Calculated densities of states near the Fermi level for 12 crystals that contain selenium follow. Method: r2SCAN+rVV10, program: VASP. These calculations start from structures relaxed with PBE+D3(BJ). Mean atomic mass follows directly from composition and needs no calculation.

```
crystal,structure,DOS within 0.2 eV of the Fermi level (states/eV per atom),mean atomic mass (u)
ZrSnSe2S2,Cm,0.12,72.0
PtSe2,CdI2 type,0.20,117.7
TiWTe2Se2,P3m1,0.31,107.5
HfTaSe4,P2/m,0.33,112.6
Ga2Ag2Se3S,P3m1,0.39,78.0
ZrV2Se5S,P3m1,0.39,68.9
PdPtTe2Se2,Pm,0.40,119.1
Ti2NbSe6,C2/m,0.41,73.6
CuSe,rock salt,0.49,71.3
PdAsSe,Immm,0.52,86.8
Mo4Se3,R-3m,0.59,88.7
VBiSe4,P3m1,0.77,96.0
```

Within these crystals, mean atomic mass says little about density of states near the Fermi level. Density of states near the Fermi level is highest for VBiSe4, at 0.77 states/eV per atom, and lowest for ZrSnSe2S2, at 0.12 states/eV per atom.